# Table of minimum direct gaps for crystals that contain magnesium

The table below gives the minimum direct gaps of 11 crystals that contain magnesium, as calculated with LDA in SIESTA. The calculations were done on structures that had previously been relaxed with PBE. The column with the mean atomic mass is given by the formula alone and is not a calculated result.

\begin{tabular}{lrr}
\hline
crystal & minimum direct gap (eV) & mean atomic mass (u) \\
\hline
Mg3Al2N4 (C2/c) & 2.78 & 20.32 \\
MgO (wurtzite) & 3.24 & 20.15 \\
MgNb2O6 (P-42\_1m) & 2.44 & 34.01 \\
MgNb2O6 (Cmmm) & 2.09 & 34.01 \\
Mg4NbInO8 (I-4) & 2.53 & 30.92 \\
MgMoH2O5 (P-1) & 3.96 & 22.47 \\
Mg3ZnO4 (Pm-3m) & 3.15 & 25.29 \\
BaMg2Sb2 (P-3m1) & 1.38 & 85.89 \\
Mg4NbAlO8 (I-4) & 3.38 & 24.65 \\
MgGeN2 (Pna2\_1) & 2.62 & 31.24 \\
Mg3Se2S (P3m1) & 2.47 & 43.82 \\
\hline
\end{tabular}

A tendency can be seen for the mean atomic mass to be lower where the minimum direct gap is larger. This does not hold for MgMoH2O5 and MgO. The minimum direct gap of MgMoH2O5 is larger (3.96 eV against 3.24 eV), but its mean atomic mass is higher, at 22.47 u against 20.15 u. Of all crystals listed, MgMoH2O5 has the largest minimum direct gap, at 3.96 eV, and BaMg2Sb2 the smallest, at 1.38 eV. Averaged over the 7 crystals that contain oxygen, the minimum direct gap comes to 2.97 eV. The other crystals give a mean of 2.31 eV.